This table collects the band gap and electron affinity of 16 films that contain sulfur. The values come from PBEsol calculations carried out in SIESTA 5.4.2.

```
crystal            crystal structure                     film  band gap (eV)  electron affinity (eV)
Ca2ZrSnS6(010)                P2_1/c                   14.0 Å           0.87                    5.17
InCuTeS(11-20)                   R3m                    8.4 Å           0.22                    4.60
AlPS4(100)                       I-4                   11.1 Å           1.85                    4.45
SiSnSO3(010)                       –    9 Å, S at the surface           0.97                    4.42
In2CS(11-20)                    P3m1                    7.6 Å           0.58                    4.24
CuAsS(100)                      Pnma                   11.3 Å           0.24                    4.11
Ge3Te2S(010)                      Cm                    8.1 Å           0.75                    3.99
BaFe2S2O(100)                   Pmmn                    3.8 Å           0.15                    3.77
Sn2TeS(010)                       Cm                    4.3 Å           1.11                    3.64
Zn5Se4S(100)                   I-4m2                    7.9 Å           2.27                    3.58
SnPbSeS(11-20)                   R3m                    8.4 Å           0.91                    3.54
PbSO3(010)                    P2_1/m                    8.0 Å           2.46                    3.51
Ba6Sr5Pb4S15(100)                  –  11 Å, Pb at the surface           0.99                    3.50
ZnS(10-10)                  wurtzite                    6.6 Å           2.76                    3.34
Li3AuS2(010)                    Ibam                   16.9 Å           2.06                    2.00
CaSO4(110)                     F-43m                    6.0 Å           5.38                    1.95
```

No crystal in the table exceeds the electron affinity of Ca2ZrSnS6(010), which is 5.17 eV. None falls below that of CaSO4(110), which is 1.95 eV. Crystals with a larger band gap tend to have a smaller electron affinity. The trend does not hold for Ca2ZrSnS6(010) against BaFe2S2O(100). Although Ca2ZrSnS6(010) has a larger band gap, 0.87 eV compared with 0.15 eV, its electron affinity of 5.17 eV is larger than the 3.77 eV of BaFe2S2O(100).